Calculations with PBEsol in GPAW provide the formation energy and band gap of 8 crystals that contain lutetium, which are set out in the table below.

| crystal | formation energy (eV/atom) | band gap (eV) |
|---|---|---|
| LuTaO4 (C2/c) | -3.2653 | 3.9 |
| LuSF (R-3m) | -2.9197 | 2.2 |
| Lu2MgS4 (spinel) | -1.8979 | 1.7 |
| Lu2AlAs3 (P-6m2) | -0.8764 | 0.0 |
| LuInAu2 (Heusler) | -0.7080 | 0.0 |
| Lu4CdPt (F-43m) | -0.5915 | 0.0 |
| Lu6ZnPbC2 (P4/mmm) | -0.4902 | 0.0 |
| LiLuCu2 (Heusler) | -0.0456 | 0.0 |

Of all the crystals listed, LiLuCu2 shows the highest formation energy (-0.0456 eV/atom), while the lowest formation energy belongs to LuTaO4 (-3.2653 eV/atom). Looking across the table, the formation energy is mostly lower where the band gap is larger, even if this does not hold for every pair of crystals. It is well established that PBEsol tends to give band gaps smaller than those found by measurement.